This table holds the band gap, mean nearest-neighbour distance and density that I calculated for 16 crystals that contain cadmium. The calculations were done with SCAN in GPAW. The mean atomic mass is given by the formula and was not part of the calculations.

| crystal | structure | band gap (eV) | mean nearest-neighbour distance (Å) | mean atomic mass (u) | density (g/cm³) |
|---|---|---|---|---|---|
| Mg3CdS4 | P-43m | 3.26 | 2.46 | 39.2 | 2.81 |
| MgZn2CdO4 | Pm | 1.22 | 1.98 | 41.4 | 5.40 |
| MgCdS2 | P-4m2 | 2.59 | 2.47 | 50.2 | 3.50 |
| ScCdPS | R3m | 2.26 | 2.49 | 55.1 | 3.60 |
| CdZnS2 | P3m1 | 1.82 | 2.38 | 60.5 | 4.54 |
| CdZnS2 | P-4m2 | 1.88 | 2.39 | 60.5 | 4.56 |
| Cr2CdSe4 | spinel | 0.86 | 2.56 | 76.0 | 5.65 |
| CaCd | CsCl type | 0.00 | 3.28 | 76.2 | 4.66 |
| CdSe | wurtzite | 1.00 | 2.65 | 95.7 | 5.57 |
| SrCd | CsCl type | 0.00 | 3.48 | 100.0 | 5.14 |
| CdAg2Ge | Heusler | 0.00 | 2.88 | 100.2 | 9.08 |
| Cd4TeSe3 | Cm | 0.75 | 2.67 | 101.8 | 5.64 |
| Cd3TeSe2 | I-4m2 | 0.82 | 2.68 | 103.8 | 5.67 |
| Cd2TeSe | P-4m2 | 0.81 | 2.70 | 107.8 | 5.70 |
| ZnCdTe2 | P3m1 | 1.08 | 2.68 | 108.2 | 5.77 |
| Sr2CdHg | Heusler | 0.00 | 3.44 | 122.1 | 6.46 |

Of all the crystals, CdAg2Ge has the highest density, at 9.08 g/cm³, and Mg3CdS4 has the lowest, at 2.81 g/cm³. As a rule, the density is higher where the mean atomic mass is higher, though not in every case. An exception is CdZnS2 (P3m1): its mean atomic mass (60.5 u) is higher than that of MgZn2CdO4 (41.4 u), yet its density (4.54 g/cm³) is lower than that of MgZn2CdO4 (5.40 g/cm³). The volume per atom of CdZnS2 (P3m1) is 22.1 Å³, that of MgZn2CdO4 is 12.7 Å³. Because density is mean atomic mass divided by this volume, the roomier packing of CdZnS2 (P3m1) makes it the less dense crystal, even though its atoms are heavier. I separated the 5 crystals that contain sulfur from the rest. Their mean density is 3.80 g/cm³, that of the rest 5.89 g/cm³. The mean atomic mass hardly separates CdAg2Ge from Cd4TeSe3 (100.2 u against 101.8 u). The density, however, does: 9.08 g/cm³ for CdAg2Ge, 5.64 g/cm³ for Cd4TeSe3.